This table holds calculated values of the band gap, ionisation energy and electron affinity for 6 films with (111) faces. All calculations used HSE06+D3(BJ) and were run in VASP 6.6.1. We did not relax the structures with the same method: that step was done with PBEsol.

```
crystal       crystal structure                     film  band gap (eV)  ionisation energy (eV)  electron affinity (eV)
Mg2Ge(111)         antifluorite                   14.7 Å           0.85                   3.489                     2.6
Ag2O(111)                     –   11 Å, O at the surface           1.50                   5.731                     4.2
Ag8SeO3(111)                  –  11 Å, Se at the surface           1.75                   5.858                     4.1
Ag8SO3(111)                   –   11 Å, S at the surface           1.75                   5.943                     4.2
Cs2GeI6(111)              Fm-3m                   19.6 Å           0.23                   6.076                     5.8
Cs2SnI6(111)              Fm-3m                   20.0 Å           0.93                   6.267                     5.3
```

Cs2GeI6(111) has the largest electron affinity in the table, 5.8 eV, and Mg2Ge(111) the smallest, 2.6 eV. As a rule, the electron affinity tends to be larger where the ionisation energy is higher. An example that does not fit is Ag8SeO3(111), whose ionisation energy (5.858 eV) is higher than that of Ag2O(111) (5.731 eV), although its electron affinity (4.1 eV) is smaller than that of Ag2O(111) (4.2 eV).